### Computed minimum direct gap and lattice parameter b, crystals of space group Pbcn

For each of 6 crystals of space group Pbcn, the file records the minimum direct gap and lattice parameter b as calculated with r2SCAN+rVV10 using VASP.

| crystal | minimum direct gap (eV) | b (Å) |
|---|---|---|
| Te2C | 1.00 | 8.34 |
| Se2C | 2.31 | 7.95 |
| SnO2 | 2.10 | 5.73 |
| HfO2 | 5.33 | 5.70 |
| TiO2 | 3.00 | 5.51 |
| GeO2 | 2.64 | 5.34 |

HfO2 has the largest minimum direct gap of all entries, at 5.33 eV. At the other end is Te2C, with 1.00 eV. Sorting the table by lattice parameter b shows that the minimum direct gap is mostly smaller where the lattice parameter b is larger, though not in every case. HfO2 and GeO2 go against this tendency. The lattice parameter b of HfO2 is larger (5.70 Å compared with 5.34 Å), but its minimum direct gap, at 5.33 eV, is larger than the 2.64 eV of GeO2. SnO2 (5.73 Å) and HfO2 (5.70 Å) are almost matched in lattice parameter b, yet their minimum direct gap differs noticeably, at 2.10 eV and 5.33 eV respectively.